Minimum optical phonon frequency, density and Debye temperature of crystals that contain cobalt

The table below lists the minimum optical phonon frequency, density and Debye temperature of 14 crystals that contain cobalt, as calculated with PBE in the unnamed plane-wave code.

\begin{tabular}{lrrrr}
\hline
crystal & structure & min. optical phonon at Γ (cm⁻¹) & density (g/cm³) & elastic Debye temperature (K) \\
\hline
Be3CoO4 & I-42m & 241.4 & 3.84 & 843.6 \\
CoSi & P2\_13 & 185.3 & 6.65 & 625.5 \\
Al2CoRu & Heusler & 213.7 & 7.03 & 566.4 \\
CoCO3 & R-3c & 161.4 & 4.14 & 547.7 \\
CrCo2Si & Heusler & 239.4 & 7.35 & 538.2 \\
VCo2Si & Heusler & 232.1 & 7.16 & 531.9 \\
CoSi2 & fluorite & 324.1 & 4.97 & 521.0 \\
FeCo2Si & Heusler & 235.4 & 7.53 & 510.9 \\
TaNbCoRu5 & Immm & 65.8 & 12.10 & 437.8 \\
TiCo2Mo & Heusler & 187.4 & 8.05 & 411.8 \\
Al2CoPt & Heusler & 161.4 & 9.59 & 398.5 \\
CdCo6Ge6 & P6/mmm & -107.9 & 8.57 & 386.6 \\
TiCo2Hg & Heusler & 183.3 & 10.93 & 294.0 \\
CoW2Si & F-43m & 158.4 & 13.55 & 284.5 \\
\hline
\end{tabular}

The highest Debye temperature in this set belongs to Be3CoO4 (843.6 K), and the lowest Debye temperature belongs to CoW2Si (284.5 K). As a broad tendency, the crystals with a higher density are the ones with a lower Debye temperature, though not in every case. Not every pair fits the tendency. The density of TaNbCoRu5 (12.10 g/cm³) is higher than that of CdCo6Ge6 (8.57 g/cm³), but the Debye temperature of TaNbCoRu5, 437.8 K, is higher than the 386.6 K found for CdCo6Ge6. The comparison of CoSi with CoCO3 gives another exception. Although the density of CoSi is higher at 6.65 g/cm³, against 4.14 g/cm³ for CoCO3, its Debye temperature of 625.5 K is higher than the 547.7 K found for CoCO3.

PBE usually gives volumes slightly larger than measured, and so densities slightly too low. The phonon frequencies are tabulated with imaginary values shown as negative, and a structure with any such value is not stable in the form that was calculated.